The density of states near the Fermi level, work function and mean nearest-neighbour distance shown in the table for 12 films with (110) faces are not measured but computed, using r2SCAN as implemented in the unnamed code.

| crystal | crystal structure | film | DOS within 0.2 eV of the Fermi level (states/eV per atom) | work function (eV) | mean nearest-neighbour distance (Å) |
|---|---|---|---|---|---|
| IrO2(110) | I4_1/amd | 6.8 Å | 0.621 | 5.81 | 1.917 |
| RuOsB4(110) | Pmm2 | 4.9 Å | 0.377 | 5.37 | 1.865 |
| RuSi(110) | CsCl type | 10.3 Å | 0.299 | 4.94 | 2.471 |
| Ti2FeOs(110) | – | 8 Å, Os at the surface | 0.707 | 4.91 | 2.529 |
| TiAlRu2(110) | P4/mmm | 6.4 Å | 0.798 | 4.63 | 2.561 |
| TiFe(110) | – | 8 Å, Fe at the surface | 0.777 | 4.61 | 2.468 |
| Al2Cu(110) | antifluorite | 8.2 Å | 0.452 | 4.55 | 2.468 |
| Cu(110) | fcc | 11.3 Å | 0.274 | 4.38 | 2.474 |
| TiAl(110) | P4/mmm | 4.0 Å | 1.998 | 4.01 | 2.726 |
| YBi(110) | rock salt | 13.2 Å | 0.189 | 3.83 | 3.110 |
| LaInCu2(110) | Heusler | 7.2 Å | 0.616 | 3.20 | 2.760 |
| Ra(110) | bcc | 7.2 Å | 1.202 | 2.25 | 4.444 |

As a tendency, the crystals whose mean nearest-neighbour distance is larger show a smaller work function, even if a few do not fit. Ti2FeOs(110) and Al2Cu(110) run against this tendency. Ti2FeOs(110) has the larger mean nearest-neighbour distance (2.529 Å against 2.468 Å), while its work function of 4.91 eV is larger than the 4.55 eV of Al2Cu(110). Another case runs against the tendency too. The mean nearest-neighbour distance of TiAlRu2(110) is larger than that of Cu(110), 2.561 Å as against 2.474 Å, but TiAlRu2(110) shows a larger work function, 4.63 eV as opposed to 4.38 eV. Ra(110) stands out with a mean nearest-neighbour distance of 4.444 Å, the largest in the table, while the mean nearest-neighbour distance of RuOsB4(110), at 1.865 Å, is the smallest.